The table below lists the degree of spin polarisation near the Fermi level, maximum atomic spin moment and Fermi velocity of 14 crystals of space group P4/mmm, calculated with LDA in FLEUR MaX-R8.1. The crystal structures had been relaxed with PBEsol before these calculations were carried out.

```
crystal  degree of spin polarisation (%)  max. spin moment of an atom (μB)  mean Fermi velocity (×10⁵ m/s)
FeNiAu2                               76                              2.81                            2.01
CoPd3                                 50                              1.97                            1.99
Ta2MnFe                               50                              0.79                            3.48
SrNiO2                                49                              0.36                            2.20
SrCrO2                                49                              2.19                            2.09
MnAl2Fe                               45                              2.03                            2.68
ZrCrCN                                42                              1.77                            3.16
MnAl                                  39                              2.15                            4.39
Al2FeRu                               38                              0.73                            3.49
MnFeMo2                               23                              1.64                            2.43
CrTlTe2                               22                              3.96                            6.16
Ti2MnFe                               18                              0.42                            3.56
BaMnPd2                                6                              3.90                            4.31
Al2CoAg                                3                              0.31                            4.52
```

As the degree of spin polarisation near the Fermi level becomes higher, the Fermi velocity mostly becomes lower, with some exceptions. Compare Ta2MnFe with MnFeMo2: Ta2MnFe has the higher degree of spin polarisation near the Fermi level (50 % against 23 %) but the higher Fermi velocity (3.48 ×10⁵ m/s against 2.43 ×10⁵ m/s). The highest degree of spin polarisation near the Fermi level here is that of FeNiAu2, 76 %, and the lowest is found for Al2CoAg, 3 %.